# Crystals of space group Pmm2: density, volume per atom and formation energy

The table lists the density, volume per atom and formation energy of 12 crystals of space group Pmm2, calculated with WC in SIESTA. Mean atomic masses are given for reference. They follow from the chemical formulas and are not results of the calculations.

```
crystal      density (g/cm³)  mean atomic mass (u)  volume per atom (Å³)  formation energy (eV/atom)
WMoO6                  5.558                 46.97                  14.0                       -2.08
CrW2MoO12              5.377                 44.23                  13.7                       -2.00
BaSnTeS                5.201                103.92                  33.2                       -1.11
Fe2Co2Ni3Pd            9.435                 64.01                  11.3                       -0.04
GePbSeS                6.301                 97.72                  25.8                       -0.40
SrZr2SnO6              5.653                 48.48                  14.2                       -3.10
BaZr2SnO6              6.099                 53.45                  14.6                       -3.12
BaNiTeS                6.010                 88.92                  24.6                       -1.04
ZrTiSiGe               5.957                 59.95                  16.7                       -0.58
Ti3Zn                  5.442                 52.25                  15.9                       -0.04
GaIn3As4               5.426                 89.23                  27.3                       -0.23
SnPbSeS                6.710                109.24                  27.0                       -0.55
```

The volume per atom ranges from 11.3 Å³ for Fe2Co2Ni3Pd to 33.2 Å³ for BaSnTeS. As a rule, the crystals with the higher mean atomic mass are also those whose volume per atom is larger.

Fe2Co2Ni3Pd and SrZr2SnO6 go against this tendency. The mean atomic mass of Fe2Co2Ni3Pd is higher (64.01 u against 48.48 u), while its volume per atom is smaller: 11.3 Å³ against 14.2 Å³. Grouping the table shows a mean volume per atom of 27.7 Å³ among the 4 crystals that contain sulfur and of 16.0 Å³ among the remainder.